Fermi velocity, net spin moment per atom and density of states near the Fermi level of crystals of space group Pmm2

VASP 6.6.1 calculations at the PBEsol level gave the Fermi velocity, net spin moment per atom and density of states near the Fermi level of the 9 crystals of space group Pmm2 listed here.

```
crystal   mean Fermi velocity (×10⁵ m/s)  net moment per atom (μB)  DOS within 0.2 eV of the Fermi level (states/eV per atom)
Fe2NiPd                              3.0                     1.574                                                        0.9
FeCoNiPt                             2.8                     1.364                                                        1.0
FeCo2Pt                              2.6                     1.562                                                        0.9
NiPd2Pt                              2.5                     0.425                                                        1.6
TiFeCoNi                             2.5                     0.820                                                        0.9
TiHClO                               2.2                     0.262                                                        0.4
Ni2PdPt                              2.0                     0.525                                                        1.7
KTiSeO                               1.9                     0.250                                                        0.5
CaTiAsI                              1.6                     0.500                                                        0.5
```

The largest net spin moment per atom belongs to Fe2NiPd, the smallest to KTiSeO. Crystals with a higher Fermi velocity mostly have a larger net spin moment per atom. One exception: NiPd2Pt has a higher Fermi velocity than Ni2PdPt (2.5 ×10⁵ m/s against 2.0 ×10⁵ m/s), while its net spin moment per atom is smaller (0.425 μB against 0.525 μB). Likewise, TiHClO has a higher Fermi velocity than CaTiAsI (2.2 ×10⁵ m/s against 1.6 ×10⁵ m/s), while its net spin moment per atom is smaller: 0.262 μB against 0.500 μB. The 4 crystals that contain iron have a mean net spin moment per atom of 1.330 μB, the others one of 0.392 μB.